The table below lists bulk modulus, longitudinal speed of sound and Young's modulus for 12 crystals that contain selenium. All values were calculated at the MACE-MPA-0 level with MACE 0.3.16. Calculations of this type do not show that all of these crystals can be made. Some have not been made and exist only on paper.

\begin{tabular}{lrrrr}
\hline
crystal & structure & bulk modulus (GPa) & longitudinal speed of sound (km/s) & Young's modulus (GPa) \\
\hline
Ge5Se3S2 & C2/m & 63.82 & 4.6 & 83.0 \\
Zn3CdSe2S2 & R3m & 56.51 & 4.3 & 62.2 \\
ScTlTeSe & R3m & 33.71 & 3.1 & 50.7 \\
MnZnSeS & Cm & 50.00 & 4.2 & 46.7 \\
TaNbSe5 & C2/m & 27.44 & 3.0 & 44.5 \\
Mg2InCuSe4 & P1 & 44.06 & 3.9 & 42.6 \\
Al4Te2SeS & Pm & 31.25 & 3.9 & 38.7 \\
Mg2HgTe2Se & I-4m2 & 36.39 & 3.4 & 38.0 \\
MnCd3Se4 & Pmm2 & 41.55 & 3.4 & 35.2 \\
MgScSe2I & I-4m2 & 37.46 & 3.7 & 34.5 \\
HgSe & wurtzite & 39.84 & 2.8 & 34.1 \\
Cs2Y2Hg2Se3S3 & Cm & 23.64 & 2.8 & 31.4 \\
\hline
\end{tabular}

In this table the Young's modulus is highest for Ge5Se3S2 and lowest for Cs2Y2Hg2Se3S3, with values of 83.0 GPa and 31.4 GPa. The Young's modulus and the longitudinal speed of sound broadly rise together: a higher Young's modulus usually comes with a higher longitudinal speed of sound.

ScTlTeSe and Al4Te2SeS do not follow this tendency. ScTlTeSe has the higher Young's modulus (50.7 GPa against 38.7 GPa), but its longitudinal speed of sound (3.1 km/s) is lower than that of Al4Te2SeS (3.9 km/s). The 3 crystals that contain mercury have a mean Young's modulus of 34.5 GPa. For the others the mean is 48.7 GPa.